### Fermi velocity and density of states near the Fermi level across elemental crystals

Logged here are 8 elemental crystals with their Fermi velocity and density of states near the Fermi level, computed at the r2SCAN level using Quantum ESPRESSO. The crystal structures had been relaxed beforehand with LDA.

\begin{tabular}{lrr}
\hline
crystal & mean Fermi velocity (×10⁵ m/s) & DOS within 0.2 eV of the Fermi level (states/eV per atom) \\
\hline
Cu (bcc) & 11.8 & 0.28 \\
Cu (I4/mmm) & 11.7 & 0.28 \\
Ta (bcc) & 6.4 & 1.23 \\
Ta (hcp) & 5.1 & 1.20 \\
Fe (bcc) & 5.1 & 0.59 \\
La (hcp) & 4.5 & 1.45 \\
Fe (hcp) & 4.0 & 1.09 \\
Fe (fcc) & 4.0 & 1.49 \\
\hline
\end{tabular}

There is a general tendency in the table for a higher density of states near the Fermi level to go with a lower Fermi velocity, although it does not hold for every pair. Compare Ta (bcc) and Fe (hcp). Although Ta (bcc) has the higher density of states near the Fermi level (1.23 states/eV per atom, with 1.09 states/eV per atom for Fe (hcp)), its Fermi velocity is higher, at 6.4 ×10⁵ m/s against 4.0 ×10⁵ m/s.